# Crystals that contain selenium and their band gap, mean nearest-neighbour distance and formation energy

For 8 crystals that contain selenium, the band gap, mean nearest-neighbour distance and formation energy were calculated with r2SCAN+rVV10, using VASP, and the results are collected in the following table. Of the quantities listed, only the mean atomic mass is obtained from the formula rather than from the calculations.

| crystal | structure | band gap (eV) | mean nearest-neighbour distance (Å) | mean atomic mass (u) | formation energy (eV/atom) |
|---|---|---|---|---|---|
| TaSn2Se4S2 | P3m1 | 0.0 | 2.61 | 88.71 | -0.62 |
| HfSnSe | P4/nmm | 0.0 | 2.80 | 125.39 | -0.81 |
| PdTeSe | P3m1 | 0.0 | 2.61 | 104.33 | -0.34 |
| Al2TeSe | P3m1 | 1.3 | 2.55 | 65.13 | -0.59 |
| Pb4Se3S | P4/mmm | 0.5 | 3.03 | 137.22 | -0.68 |
| HfSeS | Pm | 0.8 | 2.58 | 96.51 | -1.72 |
| CrSe2 | CdI2 type | 0.0 | 2.49 | 69.98 | -0.64 |
| Se2C | Pbcn | 2.2 | 1.70 | 56.65 | 0.68 |

A tendency can be seen in the table: a higher mean atomic mass mostly comes with a larger mean nearest-neighbour distance. Not every pair follows this pattern. For HfSeS the mean atomic mass is 96.51 u and for TaSn2Se4S2 it is 88.71 u, so HfSeS has the higher mean atomic mass, yet the mean nearest-neighbour distance of HfSeS, 2.58 Å, is smaller than the 2.61 Å of TaSn2Se4S2. Pb4Se3S shows the largest mean nearest-neighbour distance in the table (3.03 Å), while the smallest belongs to Se2C (1.70 Å).